This file covers 13 crystals of two elements. Their density and volume per atom are results of calculations with r2SCAN+D3(BJ) in VASP, not measured values.

```
crystal	structure	density (g/cm³)	volume per atom (Å³)
Ba2P	R-3m	3.40	49.733
RbI	CsCl type	4.18	42.140
K2Se	antifluorite	2.36	36.829
BaS	rock salt	4.31	32.642
TeCl	C2/m	4.59	29.494
AlSb	R-3m	5.33	23.159
SiSe2	CdI2 type	4.79	21.475
VS4	C2/c	2.89	20.580
ZnSe	P6_222	5.93	20.223
MoS2	R3m	4.97	17.809
BeS	NiAs type	2.81	12.146
ZrF4	Ccce	4.61	12.049
Al2O3	R-3	3.84	8.812
```

The values of the volume per atom and of the density appear unrelated across these crystals. A crystal's density follows directly from its mean atomic mass and its volume per atom, as the ratio of the two. In units of u and Å³, this ratio multiplied by 1.6605 is the density in g/cm³. Of the crystals listed, ZnSe has the highest density (5.93 g/cm³) and K2Se the lowest (2.36 g/cm³).